Crystals that contain phosphorus: volume per atom, effective electron mass and effective hole mass

The volume per atom, effective electron mass and effective hole mass of 9 crystals that contain phosphorus were calculated with RPBE, using VASP 6.6.1, and are given in the table.

```
crystal          volume per atom (Å³)  electron mass (mₑ)  hole mass (mₑ)
AlInAsP (Pmm2)                   25.5                 0.1             0.2
BeCdSn2P4 (I-4)                  23.6                 0.1             0.2
AlGaInP3 (P3m1)                  23.2                 0.1             0.2
Al4AsP3 (P-43m)                  21.9                 0.3             0.3
AlBSbP (P3m1)                    20.2                 0.3             0.3
GaBSbP (P3m1)                    20.1                 0.4             0.2
AlBP2 (P3m1)                     16.4                 0.3             0.4
B2PN (P3m1)                       9.0                 0.4             0.3
B2PN (P-4m2)                      8.9                 0.3             0.3
```

The largest volume per atom belongs to AlInAsP (25.5 Å³), the smallest volume per atom to B2PN (P-4m2) (8.9 Å³). Crystals with a larger effective electron mass mostly have a smaller volume per atom, with some exceptions. Compare GaBSbP and B2PN (P-4m2). GaBSbP has a larger effective electron mass (0.4 mₑ vs 0.3 mₑ), but its volume per atom is larger: 20.1 Å³ vs 8.9 Å³. Volume per atom averages 14.9 Å³ over the 5 crystals that contain boron and 23.6 Å³ over the remaining ones.